# Crystals that contain sulfur: volume per atom and density

The rows hold 7 crystals that contain sulfur. Their volume per atom and density are calculated values, obtained with rev-vdW-DF2 in VASP 6.6.1. Unlike the other values, mean atomic mass is taken directly from the formula.

| crystal | mean atomic mass (u) | volume per atom (Å³) | density (g/cm³) |
|---|---|---|---|
| EuS (zinc blende) | 92.0 | 33.32 | 4.585 |
| PtS2 (CdI2 type) | 86.4 | 18.14 | 7.909 |
| ZrS (rock salt) | 61.6 | 17.67 | 5.793 |
| CdS (wurtzite) | 72.2 | 25.58 | 4.689 |
| HgS (zinc blende) | 116.3 | 26.41 | 7.314 |
| MoS2 (P6_3/mmc) | 53.4 | 17.87 | 4.958 |
| TaS2 (CdI2 type) | 81.7 | 19.11 | 7.098 |

No crystal in the table exceeds EuS in volume per atom, at 33.32 Å³. None falls below ZrS, at 17.67 Å³. Where the volume per atom is larger, the mean atomic mass is mostly higher too. CdS breaks the tendency. With 25.58 Å³, its volume per atom is larger than the 18.14 Å³ of PtS2. Its mean atomic mass of 72.2 u is lower than the 86.4 u of PtS2. PtS2 and MoS2 match in volume per atom (18.14 Å³, 17.87 Å³) but not in mean atomic mass (86.4 u, 53.4 u).